# Table of density of states near the Fermi level and Fermi velocity: crystals of space group P4/mmm

The following table holds 10 crystals of space group P4/mmm together with their density of states near the Fermi level and Fermi velocity, all calculated by me with PBE in Quantum ESPRESSO. I took the crystal structures from earlier relaxations with PBEsol.

```
crystal  DOS within 0.2 eV of the Fermi level (states/eV per atom)  mean Fermi velocity (×10⁵ m/s)
FeCoO2                                                        0.81                             1.4
V2FeRu                                                        1.19                             2.3
Ti2ZnPd                                                       1.05                             2.7
FeAuPt2                                                       0.91                             3.1
Sc2ZnPb                                                       0.64                             3.1
PdPt                                                          1.76                             3.5
Fe3Co                                                         0.56                             3.6
Al2RhRu                                                       0.41                             5.5
HfTiCN                                                        0.30                             6.6
AlCu3                                                         0.30                            10.7
```

Crystals with a higher density of states near the Fermi level mostly have a lower Fermi velocity. One counterexample is PdPt compared with FeCoO2. Its density of states near the Fermi level is higher (1.76 states/eV per atom versus 0.81 states/eV per atom), while its Fermi velocity is higher (3.5 ×10⁵ m/s versus 1.4 ×10⁵ m/s).